Calculated substitution energy, distance to the site's neighbours and density of states near the Fermi level for point defects in crystals that contain sulfur

In this experiment 6 point defects in crystals that contain sulfur were calculated with PBE+D3(BJ) in GPAW, and their substitution energy, distance to the site's neighbours and density of states near the Fermi level are set out below.

```
crystal,crystal structure,defect,substitution energy (eV),mean distance to neighbours (Å),DOS within 0.4 eV of the Fermi level (states/eV per atom)
NbSnS4,P-3m1,"Ga-doped, cell of 24 atoms",0.06,2.45,0.44
NbSeS,P-3m1,"As-doped, cell of 24 atoms",1.69,2.63,0.72
TaMoS4,P-6m2,"Br-doped, cell of 24 atoms",0.86,2.60,0.42
HfTeS,P3m1,"Bi-doped, cell of 27 atoms",1.36,3.06,0.29
TaNbSe2S2,P-6m2,"Sc-doped, cell of 24 atoms",-0.44,2.55,0.59
VMoSeS3,P3m1,"Nb-doped, cell of 24 atoms",-0.31,2.48,0.27
```

Sorting the table by distance to the site's neighbours shows the substitution energy increasing for the most part. Sc-doped TaNbSe2S2 and Ga-doped NbSnS4 do not fit the pattern. With 2.55 Å, Sc-doped TaNbSe2S2 has a larger distance to the site's neighbours than Ga-doped NbSnS4 with 2.45 Å, yet the substitution energy of Sc-doped TaNbSe2S2 (-0.44 eV) is lower than that of Ga-doped NbSnS4 (0.06 eV). No crystal in the table exceeds As-doped NbSeS in substitution energy (1.69 eV), and none falls below Sc-doped TaNbSe2S2 (-0.44 eV).

The defects considered carry no charge. Their energies are stated for atoms exchanged with the pure elements.